## Crystals of space group P-3c1 and their maximum atomic spin moment, lattice parameter c and volume per atom

The table below gives the maximum atomic spin moment, lattice parameter c and volume per atom of 11 crystals of space group P-3c1. All values come from PBE+U calculations carried out in VASP.

```
crystal      max. spin moment of an atom (μB)  c (Å)  volume per atom (Å³)
Mg2Nb2Mn2O9                              4.59  14.47                  11.7
Mn4Re2O9                                 4.56  13.88                  11.7
Nb2Co4O9                                 2.70  14.27                  11.2
SrV2Ge2O8                                1.88  16.12                  16.4
Mn2Co2Sb2O9                              4.59  14.10                  11.7
Ta2Co4O9                                 2.73  14.26                  11.2
Mg2Nb2Co2O9                              2.72  14.17                  11.2
Nb2Fe2Hg2O9                              4.28  17.66                  14.1
Li2Ta2Co2O9                              0.00  13.74                  10.0
Ta2V2Mn2O9                               4.59  14.40                  11.9
V2Co4O9                                  2.67  13.78                  10.3
```

The lattice parameter c spans a range from 13.74 Å for Li2Ta2Co2O9 to 17.66 Å for Nb2Fe2Hg2O9. Crystals with a larger lattice parameter c mostly have a larger volume per atom as well. Nb2Co4O9 and Mn4Re2O9 depart from the trend. With a lattice parameter c of 14.27 Å, Nb2Co4O9 exceeds Mn4Re2O9 (13.88 Å), yet the volume per atom of Nb2Co4O9, 11.2 Å³, is smaller than that of Mn4Re2O9, 11.7 Å³. Likewise, Ta2Co4O9 reaches a larger lattice parameter c than Mn2Co2Sb2O9 (14.26 Å versus 14.10 Å) and still has a smaller volume per atom, with 11.2 Å³ against 11.7 Å³. The mean lattice parameter c is 14.05 Å among the 6 crystals that contain cobalt and 15.31 Å among the others.